For 9 films with (110) faces, the electron affinity, ionisation energy and minimum direct gap were calculated with WC using SIESTA 5.4.2, and the results are given below. Before these calculations, the structures were relaxed with a different method, PBEsol.

```
crystal        crystal structure                    film  electron affinity (eV)  ionisation energy (eV)  minimum direct gap (eV)
ScPdSb(110)         half-Heusler                   8.9 Å                   3.540                     3.7                    0.151
In2PN(110)                Pmc2_1                  16.6 Å                   4.632                     5.0                    0.494
In2SbAs(110)                   –  9 Å, Sb at the surface                   3.664                     4.4                    0.726
Ge3Sn(110)                  C2/m         8.0 Å, H-capped                   3.522                     4.7                    1.129
AlAs(110)            zinc blende                  10.0 Å                   4.558                     5.3                    1.217
SnC(110)             zinc blende        10.7 Å, H-capped                   2.662                     4.4                    1.803
SiC(110)             zinc blende         7.7 Å, H-capped                   3.167                     5.1                    2.128
ZrHfO4(110)               I4_1/a                   7.1 Å                   2.276                     5.8                    3.563
Sc2Si2O7(110)               C2/m                  10.1 Å                   2.967                     7.1                    4.250
```

Crystals with a larger minimum direct gap mostly have a higher ionisation energy as well. SnC(110) and In2PN(110) break the pattern. The minimum direct gap is 1.803 eV for SnC(110) and 0.494 eV for In2PN(110), yet the ionisation energy of SnC(110), 4.4 eV, is lower than the 5.0 eV of In2PN(110). The minimum direct gap ranges from 0.151 eV for ScPdSb(110) to 4.250 eV for Sc2Si2O7(110).